We look at 9 crystals that contain oxygen. Their densities of states near the Fermi level were calculated with WC. The code was Quantum ESPRESSO. Before these calculations, the structures had been relaxed with r2SCAN. Note on the mass column: it is taken from the formula, not from the calculations.

```
crystal,structure,mean atomic mass (u),DOS within 0.2 eV of the Fermi level (states/eV per atom)
La2BiO2,I4/mmm,104,0.159
TaPb2BiO6,P4/mmm,90,0.181
BiO2,P4_2/mnm,80,0.382
GaTlAg2O4,P-3m1,69,0.219
NaLaPb2O6,P4/mmm,67,0.216
Sr2NbSnO6,P4/mmm,48,0.348
AlWO4,Cmmm,46,0.213
RuO2,I4_1/amd,44,0.677
CaSc2FeO6,R-3,28,0.563
```

The density of states near the Fermi level ranges from 0.159 states/eV per atom for La2BiO2 to 0.677 states/eV per atom for RuO2. Crystals with a higher mean atomic mass mostly have a lower density of states near the Fermi level. The tendency does not hold for BiO2 and AlWO4. The mean atomic mass is 80 u for BiO2 and 46 u for AlWO4. The density of states near the Fermi level is 0.382 states/eV per atom for BiO2 and 0.213 states/eV per atom for AlWO4, so higher for BiO2.